Values of densities of states near the Fermi level for 16 crystals that contain tantalum are given below. They were computed with SIESTA 5.4.2 using optB88-vdW. Before the property calculations, each structure was relaxed with r2SCAN. Mean atomic masses are obtained from the formulas and are independent of the calculations.

\begin{tabular}{lrrr}
\hline
crystal & structure & DOS within 0.2 eV of the Fermi level (states/eV per atom) & mean atomic mass (u) \\
\hline
TaNb4CN4 & Amm2 & 0.33 & 62.06 \\
Zr3TaC4 & Pm-3m & 0.21 & 62.83 \\
Ta2Nb3N5 & C2/m & 0.36 & 71.07 \\
Ta3Nb2N5 & Amm2 & 0.06 & 79.87 \\
TaVC & P3m1 & 0.38 & 81.30 \\
TiTaSi & Ima2 & 0.61 & 85.63 \\
Hf2TiTaSi4 & Pmmm & 0.52 & 87.27 \\
TaAlCu & Imma & 0.53 & 90.49 \\
ZrTaC & P3m1 & 0.98 & 94.73 \\
ZrTaSi & Ima2 & 0.56 & 100.09 \\
TaNbSi & Ima2 & 0.64 & 100.65 \\
HfTaSi & Ima2 & 0.53 & 129.17 \\
TaPt2Mo5 & P-4m2 & 1.07 & 131.36 \\
Ta3Ge & Pm-3n & 1.12 & 153.87 \\
Ta8Co & I4/mmm & 0.93 & 167.39 \\
Ta7Ir & Pm-3 & 0.87 & 182.36 \\
\hline
\end{tabular}

In most cases, the higher the density of states near the Fermi level, the higher the mean atomic mass. The tendency does not hold for ZrTaC compared with HfTaSi. Although ZrTaC has the higher density of states near the Fermi level (0.98 states/eV per atom, against 0.53 states/eV per atom for HfTaSi), its mean atomic mass of 94.73 u is lower than the 129.17 u of HfTaSi. The 3 crystals that contain nitrogen have a mean density of states near the Fermi level of 0.25 states/eV per atom. For the others, the mean is 0.69 states/eV per atom.